**Computed values of band gap, density and volume per atom for crystals that contain potassium**

Below are 10 crystals that contain potassium with their band gap, density and volume per atom. All values are calculated, with PBEsol in GPAW 26.7.0.

| crystal | structure | band gap (eV) | density (g/cm³) | volume per atom (Å³) |
|---|---|---|---|---|
| KBaFe4As4 | C2/m | 0.00 | 6.115 | 18.995 |
| KCo2As2 | I4/mmm | 0.00 | 5.454 | 18.681 |
| Cs2KInI6 | Fm-3m | 1.30 | 4.188 | 46.829 |
| KIn2PC | P4mm | 0.00 | 4.149 | 24.952 |
| K4NiPdAs4 | C2/m | 0.23 | 3.881 | 26.577 |
| RbK2BiI6 | Fm-3m | 2.72 | 3.589 | 52.468 |
| KCrS2 | R-3m | 0.94 | 3.285 | 19.613 |
| K5AgSe3 | P-62m | 1.05 | 2.809 | 35.484 |
| K2TeCl6 | Fm-3m | 2.35 | 2.758 | 28.000 |
| KNaH2 | P4/mmm | 2.33 | 1.475 | 18.046 |

- Crystals with a larger band gap mostly have a lower density.
- One deviation concerns Cs2KInI6 and K4NiPdAs4: with 1.30 eV against 0.23 eV, Cs2KInI6 has the larger band gap, yet its density, 4.188 g/cm³, is higher than the 3.881 g/cm³ of K4NiPdAs4.
- The same break occurs between RbK2BiI6 and K5AgSe3, too. In my data RbK2BiI6 has a band gap of 2.72 eV and K5AgSe3 one of 1.05 eV, so the band gap of RbK2BiI6 is larger. Even so, the density of RbK2BiI6 comes out at 3.589 g/cm³, which is higher than the 2.809 g/cm³ of K5AgSe3.